This table lists the elastic constant C44, volume per atom and density of 9 crystals of two elements, calculated with SevenNet-l3i5 in SevenNet 0.13.0.

| crystal | structure | C44 (GPa) | volume per atom (Å³) | density (g/cm³) |
|---|---|---|---|---|
| Cu3Pt | Cu3Au type | 85.37 | 12.9 | 12.404 |
| Cu7Ir | P4/mmm | 72.85 | 12.3 | 10.735 |
| NbCu | CsCl type | 64.92 | 15.3 | 8.491 |
| Mn3Ga | Pm-3n | 67.34 | 11.7 | 8.298 |
| Nb8C5 | R-3m | 79.90 | 13.6 | 7.530 |
| YSb | rock salt | 15.92 | 30.0 | 5.832 |
| Sn3N4 | P6_3/m | 31.48 | 17.4 | 5.627 |
| InAs | wurtzite | 19.69 | 29.5 | 5.332 |
| GeO2 | P3_221 | 33.57 | 14.4 | 4.019 |

Cu3Pt comes out on top for elastic constant C44 with 85.37 GPa, while YSb sits at the bottom with 15.92 GPa. The volume per atom and the elastic constant C44 mostly move in opposite directions, so a larger volume per atom usually means a lower elastic constant C44. Cu3Pt doesn't follow this tendency: its volume per atom is larger than that of Mn3Ga (12.9 Å³ against 11.7 Å³), yet its elastic constant C44 is higher (85.37 GPa against 67.34 GPa).